The table lists the maximum atomic spin moment and maximum atomic orbital moment of 7 point defects in crystals that contain iron, calculated with PBEsol+SOC in VASP 6.6.1. Before these calculations, the structures had been relaxed with r2SCAN.

```
crystal	crystal structure	defect	max. spin moment of an atom (μB)	max. orbital moment of an atom (μB)
Fe	fcc	Pt-doped, cell of 27 atoms	2.636	0.08
FeNi3	Cu3Au type	Ta-doped, cell of 32 atoms	2.848	0.06
LiLa2FeO6	R-3	Hf-doped, cell of 40 atoms	2.186	0.01
BaFeO3	P6_3/mmc	Co-doped, cell of 30 atoms	3.569	0.06
Fe3Co5Pd2	P3m1	16.7% Al	2.714	0.10
Fe3Ge	P6_3/mmc	16.7% Ni	2.279	0.06
BiFeO3	R3c	Be-doped, cell of 40 atoms	3.622	0.03
```

Of the crystals listed, Be-doped BiFeO3 has the largest maximum atomic spin moment (3.622 μB) and Hf-doped LiLa2FeO6 the smallest (2.186 μB). The values show no systematic dependence of the maximum atomic orbital moment on the maximum atomic spin moment. The 3 crystals in the table that contain oxygen differ in mean maximum atomic spin moment from the others: 3.126 μB compared with 2.619 μB.